Crystals of space group C2 that contain tellurium and their lattice parameter a, bulk modulus, Debye temperature and Poisson's ratio

Here we have 6 crystals of space group C2 that contain tellurium, and for each one the table lists the lattice parameter a, bulk modulus, Debye temperature and Poisson's ratio, which we calculated with SevenNet-l3i5 in SevenNet.

```
crystal       a (Å)  bulk modulus (GPa)  elastic Debye temperature (K)  Poisson's ratio
Si2Te3S       11.25                15.0                          162.4           0.2299
Si2TeS3       10.43                22.0                          246.9           0.2279
AlGa3Ag4Te8    9.09                39.2                          162.4           0.3503
In2CdTe2Se2    8.68                21.7                          153.3           0.2693
AlInHgTe2Se2   8.58                25.3                          161.4           0.2752
Ga2CuAgTe2S2   8.19                51.2                          206.2           0.3507
```

For lattice parameter a, the two ends are Si2Te3S at 11.25 Å and Ga2CuAgTe2S2 at 8.19 Å. Now compare Poisson's ratio with lattice parameter a: crystals with a higher Poisson's ratio mostly have a smaller lattice parameter a. If you compare Si2Te3S with Si2TeS3, it goes against the trend. Si2Te3S has the higher Poisson's ratio (0.2299 against 0.2279), and still its lattice parameter a (11.25 Å) is larger than that of Si2TeS3 (10.43 Å). For the lattice parameter a, the 3 crystals that contain sulfur give a mean of 9.96 Å, and all the others a mean of 8.78 Å.